A table of bulk modulus, Poisson's ratio and Young's modulus for crystals of space group P4/mmm

We begin with a table of 17 crystals of space group P4/mmm and their bulk modulus, Poisson's ratio and Young's modulus. The values come from calculations with PBE, carried out in VASP 6.6.1.

<table>
<tr><th>crystal</th><th>bulk modulus (GPa)</th><th>Poisson's ratio</th><th>Young's modulus (GPa)</th></tr>
<tr><td>Li2MgHg</td><td>30.7</td><td>0.27</td><td>41.95</td></tr>
<tr><td>MgSnTe2</td><td>42.9</td><td>0.25</td><td>64.19</td></tr>
<tr><td>Sn2TeS</td><td>45.0</td><td>0.25</td><td>67.47</td></tr>
<tr><td>Ag2ClF</td><td>47.2</td><td>0.44</td><td>16.95</td></tr>
<tr><td>MnCdTe2</td><td>49.1</td><td>0.30</td><td>60.26</td></tr>
<tr><td>Ba2ZnHgO4</td><td>51.2</td><td>0.31</td><td>58.44</td></tr>
<tr><td>GePbSe2</td><td>51.9</td><td>0.24</td><td>79.60</td></tr>
<tr><td>Mg2TeSe</td><td>52.6</td><td>0.23</td><td>85.62</td></tr>
<tr><td>Sc2PBr3</td><td>54.2</td><td>0.25</td><td>79.71</td></tr>
<tr><td>Mg2TeS</td><td>56.4</td><td>0.23</td><td>91.65</td></tr>
<tr><td>NaCuO</td><td>58.2</td><td>0.26</td><td>85.27</td></tr>
<tr><td>LiNiH2</td><td>107.5</td><td>0.25</td><td>161.79</td></tr>
<tr><td>Sr2GaSbO6</td><td>142.1</td><td>0.24</td><td>224.15</td></tr>
<tr><td>Ba2TiNbO6</td><td>162.9</td><td>0.25</td><td>249.58</td></tr>
<tr><td>GaInN2</td><td>172.6</td><td>0.25</td><td>258.38</td></tr>
<tr><td>HfVN2</td><td>242.4</td><td>0.24</td><td>376.16</td></tr>
<tr><td>HfNbN2</td><td>286.3</td><td>0.28</td><td>373.85</td></tr>
</table>

Crystals with a higher Young's modulus tend to have a higher bulk modulus as well. We should not read too much into this tendency. For Sn2TeS the Young's modulus is 67.47 GPa and for Ba2ZnHgO4 it is 58.44 GPa, so Sn2TeS has the higher Young's modulus. Its bulk modulus, however, is lower, at 45.0 GPa against 51.2 GPa.

The 3 crystals that contain nitrogen have a mean Young's modulus of 336.13 GPa, while the others average 97.62 GPa. The Young's modulus ranges from 16.95 GPa for Ag2ClF to 376.16 GPa for HfVN2.